The table lists elastic constant C11, heat capacity at 300 K and c-axis phonon-limited hole mobility at 300 K for 8 crystals of three elements, calculated with PBEsol in Quantum ESPRESSO. For the mobility, the bands were fitted to HSE06 in VASP, and the electron–phonon couplings come from a GGA in Quantum ESPRESSO.

| crystal | structure | C11 (GPa) | isobaric heat capacity at 300 K (J/(K·mol of atoms)) | c-axis phonon-limited hole mobility at 300 K (cm²/(V s)) |
|---|---|---|---|---|
| MgCdS2 | R3m | 90 | 22.6 | 5.98 |
| NaYSe2 | R-3m | 92 | 24.6 | 10.36 |
| Ca2ZnN2 | I4/mmm | 161 | 21.0 | 15.90 |
| CdZnS2 | R3m | 102 | 22.9 | 20.12 |
| ScAl2N3 | I-4m2 | 329 | 16.7 | 26.73 |
| ZnBeS2 | P3m1 | 143 | 20.7 | 36.63 |
| ScIn2N3 | P-3m1 | 367 | 20.8 | 50.15 |
| B2PN | P-4m2 | 515 | 13.0 | 189.97 |

A lower elastic constant C11 is mostly found in crystals whose heat capacity at 300 K is higher. NaYSe2 does not fit this trend. Its heat capacity at 300 K is higher than that of MgCdS2 (24.6 J/(K·mol of atoms) against 22.6 J/(K·mol of atoms)), yet its elastic constant C11 is higher (92 GPa against 90 GPa). Of all crystals here, NaYSe2 has the highest heat capacity at 300 K and B2PN the lowest. Split by whether they contain nitrogen, the crystals give mean heat capacity at 300 K values of 17.9 J/(K·mol of atoms) (4 crystals) and 22.7 J/(K·mol of atoms) (the rest).